**Table of crystals of three elements with volume per atom, Fermi velocity and formation energy**

We calculated the volume per atom, Fermi velocity and formation energy of 13 crystals of three elements. The method was LDA. The calculations ran in VASP.

```
crystal     structure  volume per atom (Å³)  mean Fermi velocity (×10⁵ m/s)  formation energy (eV/atom)
LiGa2Pd       Heusler                  13.6                            10.9                      -0.574
HfZn2Ge        P4/mmm                  15.4                             7.6                      -0.358
MgTaPt2        P4/mmm                  15.4                             6.6                      -0.784
NbWB2            Amm2                  10.6                             6.0                      -0.651
CoGeTe2          C2/m                  20.2                             5.6                       0.019
Ru2BC            R-3m                   9.7                             5.0                       0.474
Ti2CuAu          P4mm                  14.7                             4.0                      -0.326
Hg2AsCl           R3m                  28.5                             3.8                      -0.174
NbAlMo2        P4/mmm                  15.5                             3.7                      -0.057
VWGe2            Pmm2                  14.5                             3.6                      -0.032
TiNi2Pt       Heusler                  12.4                             2.7                      -0.506
NaSmS2           R-3m                  22.0                             0.6                      -1.790
ErNiSb   half-Heusler                  19.8                             0.5                      -0.846
```

Sort the crystals by formation energy. The volume per atom then follows no clear trend. No crystal in the table has a formation energy above that of Ru2BC, which is 0.474 eV/atom. No crystal has one below that of NaSmS2, which is -1.790 eV/atom.